**Table of net spin moment per atom and formation energy for crystals that contain yttrium**

This table covers 15 crystals that contain yttrium. For each crystal it gives net spin moment per atom and formation energy, as calculated with PBE in VASP.

| crystal | structure | net moment per atom (μB) | formation energy (eV/atom) |
|---|---|---|---|
| SmY2ClO4 | P4/mmm | 0.62 | -3.127 |
| CsYCr2O6 | P4/mmm | 0.40 | -2.095 |
| Y2CoPdSi2 | Pmmn | 0.00 | -0.846 |
| YNi2Si | P6_3/mmc | 0.00 | -0.681 |
| Y3Ga8CoRh2 | Immm | 0.04 | -0.630 |
| LaYMn4Si4 | P4/mmm | 0.70 | -0.578 |
| Y2Ni12As7 | P-6 | 0.00 | -0.536 |
| Y2In8Ni | P4/mmm | 0.00 | -0.347 |
| Y3Mn4Ga4 | Immm | 0.00 | -0.312 |
| Y3NiB4 | Immm | 0.00 | -0.195 |
| YFe4Ge2Sn4 | I-42m | 0.00 | -0.172 |
| Y2Fe3Co4C3 | P6/mmm | 0.46 | -0.089 |
| Y5InFe5 | Cmcm | 0.21 | -0.063 |
| YV8Sb5 | Pmmn | 0.00 | -0.032 |
| Y4MgScFe2 | R-3m | 0.29 | 0.193 |

At 0.193 eV/atom, Y4MgScFe2 has the highest formation energy in the table. At the other end stands SmY2ClO4, with -3.127 eV/atom. No clear link between the formation energy and the net spin moment per atom appears in these data. The 4 crystals that contain iron have a mean formation energy of -0.033 eV/atom. For the others the mean is -0.853 eV/atom.